The Young's modulus, Debye temperature and Poisson's ratio of crystals of space group Cmmm

Calculations with MACE-MPA-0 in MACE have given us the Young's modulus, Debye temperature and Poisson's ratio of 13 crystals of space group Cmmm, which are set out in the table below.

```
crystal	Young's modulus (GPa)	elastic Debye temperature (K)	Poisson's ratio
LiTa2AgS6	52.3	229.50	0.389
YCoIr4	207.6	295.57	0.339
KLiTa2S6	91.7	333.68	0.264
Ni3RuSi8	101.4	377.85	0.394
Fe4Co3Pt	208.3	403.62	0.334
Mg6ZnCdS8	105.4	447.41	0.254
Ba2SrSn3O9	205.8	479.33	0.245
Re2MoO9	236.4	548.86	0.257
MgNb2O6	193.1	578.59	0.291
TaAlO4	282.0	596.97	0.268
InPO4	261.1	649.42	0.274
NaLiNb2O6	223.2	663.47	0.222
TiGeO4	279.2	719.38	0.253
```

As the Young's modulus becomes higher, the Debye temperature generally becomes higher as well, though a few crystals may depart from this pattern. The comparison between YCoIr4 and Mg6ZnCdS8 runs the other way. Although the Young's modulus of YCoIr4 is higher, at 207.6 GPa against 105.4 GPa, its Debye temperature is lower, at 295.57 K against 447.41 K.